## Calculated defect formation energy and gap between filled and empty levels for point defects in crystals that contain selenium

For 14 point defects in crystals that contain selenium, defect formation energy and gap between filled and empty levels were calculated with PBE+D3(BJ) using Quantum ESPRESSO. The results are listed below.

| crystal | crystal structure | defect | defect formation energy (eV) | gap between filled and empty levels (eV) |
|---|---|---|---|---|
| In4TeSe2S | P3m1 | S-on-Te antisite, cell of 32 atoms | -0.82 | 0.292 |
| SeS2 | C2 | Li interstitial, cell of 25 atoms | -0.77 | 0.144 |
| Se | P3_121 | F interstitial, cell of 28 atoms | -0.59 | 0.000 |
| GaIn3Se3S | P3m1 | In-on-Ga antisite, cell of 32 atoms | 0.09 | 0.425 |
| SbSeBr | Pnma | Br-on-Se antisite, cell of 24 atoms | 0.42 | 0.000 |
| Sb2TeSe2 | R3m | Sb-on-Te antisite, +2% biaxial strain in the (0001) plane, cell of 35 atoms | 0.67 | 0.000 |
| ZnSnTeSe | R3m | Zn vacancy, cell of 27 atoms | 0.69 | 0.000 |
| GaIn3Se2S2 | P3m1 | In interstitial, cell of 33 atoms | 1.51 | 0.000 |
| InSe | P6_3/mmc | Se vacancy, +1.5% biaxial strain in the (0001) plane, cell of 31 atoms | 1.52 | 0.315 |
| Sb2SeSI2 | Pmn2_1 | S vacancy, cell of 23 atoms | 1.60 | 1.329 |
| Ga3InTeSe3 | P3m1 | Se vacancy (site 2 of 3), −2.4% biaxial strain in the (0001) plane, cell of 31 atoms | 1.78 | 0.272 |
| In2SeS | P-6m2 | Se vacancy, cell of 31 atoms | 2.12 | 0.553 |
| SnSe2 | CdI2 type | Sn vacancy, cell of 26 atoms | 2.83 | 0.112 |
| Ga8Se7S | P1 | Se vacancy (site 6 of 7), cell of 31 atoms | 2.86 | 0.213 |

The data show no consistent pattern between defect formation energy and gap between filled and empty levels. Of the crystals, 7 contain sulfur. Their gap between filled and empty levels averages 0.422 eV, against 0.100 eV for the remainder. Energies are for neutral defects, referenced to the pure elements as the source and sink of atoms.